Computed density of states near the Fermi level and surface energy of selected films with (010) faces

The table below gives the density of states near the Fermi level and surface energy of 9 films with (010) faces, all calculated with PBE in VASP.

```json
[
  {"crystal": "LiBC5(010)", "crystal structure": "Amm2", "film": "15.3 Å", "DOS within 0.2 eV of the Fermi level (states/eV per atom)": 0.01, "surface energy (J/m²)": 3.2},
  {"crystal": "TaNbC2(010)", "crystal structure": "C2/m", "film": "14.2 Å", "DOS within 0.2 eV of the Fermi level (states/eV per atom)": 0.42, "surface energy (J/m²)": 3.1},
  {"crystal": "Mo2C(010)", "crystal structure": "Pbcn", "film": "12.1 Å", "DOS within 0.2 eV of the Fermi level (states/eV per atom)": 0.66, "surface energy (J/m²)": 3.0},
  {"crystal": "TaMo(010)", "crystal structure": "Cmmm", "film": "11.7 Å", "DOS within 0.2 eV of the Fermi level (states/eV per atom)": 0.83, "surface energy (J/m²)": 2.5},
  {"crystal": "W2MoSi5Ge(010)", "crystal structure": "Cm", "film": "9.2 Å", "DOS within 0.2 eV of the Fermi level (states/eV per atom)": 0.56, "surface energy (J/m²)": 2.1},
  {"crystal": "Al2CoNi2(010)", "crystal structure": "Imm2", "film": "5.3 Å", "DOS within 0.2 eV of the Fermi level (states/eV per atom)": 1.19, "surface energy (J/m²)": 2.0},
  {"crystal": "Ti3WCN(010)", "crystal structure": "Imm2", "film": "6.4 Å", "DOS within 0.2 eV of the Fermi level (states/eV per atom)": 0.61, "surface energy (J/m²)": 2.0},
  {"crystal": "Al2NiAg(010)", "crystal structure": "C2/m", "film": "5.7 Å", "DOS within 0.2 eV of the Fermi level (states/eV per atom)": 0.56, "surface energy (J/m²)": 1.2},
  {"crystal": "BaPb(010)", "crystal structure": "Cmcm", "film": "6.5 Å", "DOS within 0.2 eV of the Fermi level (states/eV per atom)": 0.28, "surface energy (J/m²)": 0.2}
]
```

Within this set, knowing the density of states near the Fermi level of a crystal says little about its surface energy. Averaged over the 4 crystals that contain carbon, the surface energy is 2.8 J/m². The remaining crystals average 1.6 J/m².